Calculated distance to the site's neighbours and change in volume per atom for point defects in crystals that contain titanium

The data cover 8 point defects in crystals that contain titanium. For each one the table gives the distance to the site's neighbours and change in volume per atom. We calculated them with PBE, using the unnamed code.

| crystal | crystal structure | defect | mean distance to neighbours (Å) | change in volume (%) |
|---|---|---|---|---|
| TiZnIr2 | Heusler | 25% W | 2.6617 | 1.3 |
| BaSrTi2O6 | P4mm | Na-doped, cell of 40 atoms | 2.8532 | 1.1 |
| Ti8C5 | R-3m | B-doped, cell of 26 atoms | 2.2193 | 1.3 |
| TiNbAl6 | Cmmm | 4.17% Sn | 2.9043 | 1.3 |
| BaSrHfTiO6 | F-43m | Y-doped, cell of 40 atoms | 2.7402 | -1.3 |
| HfTiCN | R3m | Mo-doped, cell of 28 atoms | 2.2444 | -1.2 |
| TiSi2 | Fddd | Ta-doped, −3% biaxial strain in the (010) plane, cell of 36 atoms | 2.6618 | 0.2 |
| Ti3CN2 | P-3m1 | 5.56% B | 2.1603 | 0.6 |

Knowing the distance to the site's neighbours of a crystal here does not help predict its change in volume per atom. Compare B-doped Ti8C5 (distance to the site's neighbours 2.2193 Å, change in volume per atom 1.3 %) with Mo-doped HfTiCN (distance to the site's neighbours 2.2444 Å, change in volume per atom -1.2 %). The distance to the site's neighbours is close, the change in volume per atom is clearly different.